Density of states near the Fermi level and change in volume per atom for a set of point defects in crystals that contain aluminium

Using r2SCAN in the unnamed plane-wave code, we obtain the density of states near the Fermi level and change in volume per atom of 12 point defects in crystals that contain aluminium. The table below lists the results.

```
crystal      crystal structure                      defect  DOS within 0.4 eV of the Fermi level (states/eV per atom)  change in volume (%)
Ta4AlC3               P6_3/mmc                    12.5% Ti                                                      0.244                -1.265
ThAl2              cubic Laves  Ge-doped, cell of 24 atoms                                                      0.723                -0.278
Nb2AlMo2C3            P6_3/mmc                    16.7% Cd                                                      0.416                 0.653
Zr5Al2C3                  R-3m   W-doped, cell of 30 atoms                                                      0.310                -2.372
TiAl3               Cu3Au type  Sn-doped, cell of 32 atoms                                                      0.538                 1.583
ThAl8Pd4                I4/mmm                      25% Zn                                                      0.283                 0.129
Sr2AlGa3Au4               C222  In-doped, cell of 30 atoms                                                      0.396                 1.495
AlPd                     P2_13  Cd-doped, cell of 32 atoms                                                      0.292                 1.444
ScAl                 CsCl type   W-doped, cell of 32 atoms                                                      0.619                -1.254
Al4Cu15                 P4/mmm                    6.67% Li                                                      0.293                 0.567
AlGa3AsN3                 P3m1                     5.56% C                                                      0.063                -0.185
Al                         fcc  Si-doped, cell of 36 atoms                                                      0.353                -0.396
```

In this table, the change in volume per atom does not follow the density of states near the Fermi level in any clear way. The density of states near the Fermi level is highest for Ge-doped ThAl2, at 0.723 states/eV per atom, and lowest for AlGa3AsN3 with 5.56% C, at 0.063 states/eV per atom.